## Crystals that contain tantalum: formation energy, density, mean nearest-neighbour distance and bulk modulus

For 8 crystals that contain tantalum, we calculated formation energy, density, mean nearest-neighbour distance and bulk modulus with PBE in VASP 6.6.1. The results are in the table.

| crystal | structure | formation energy (eV/atom) | density (g/cm³) | mean nearest-neighbour distance (Å) | bulk modulus (GPa) |
|---|---|---|---|---|---|
| TaNbB2 | P4/mmm | −0.64 | 10.053 | 2.302 | 245.09 |
| TaNbC | P-3m1 | −0.60 | 11.245 | 2.196 | 240.27 |
| TaN | rock salt | −0.84 | 14.991 | 2.210 | 332.26 |
| TaMoN2 | Pmm2 | −0.75 | 11.960 | 2.204 | 337.68 |
| CaTaO3 | cubic perovskite | −2.77 | 6.848 | 2.179 | 188.66 |
| TaNbSe8 | P422 | −0.52 | 6.455 | 2.601 | 47.97 |
| Ta3Sb | Pm-3n | −0.09 | 14.835 | 2.728 | 188.30 |
| Ta6SnSb | Pm-3 | −0.06 | 14.700 | 2.725 | 184.35 |

Ta3Sb has the largest mean nearest-neighbour distance, at 2.728 Å. CaTaO3 has the smallest mean nearest-neighbour distance, at 2.179 Å. A larger mean nearest-neighbour distance tends to go with a higher formation energy. TaN and TaNbC break the trend. With 2.210 Å, the mean nearest-neighbour distance of TaN is larger than the 2.196 Å of TaNbC. The formation energy of TaN is lower, though: −0.84 eV/atom against −0.60 eV/atom.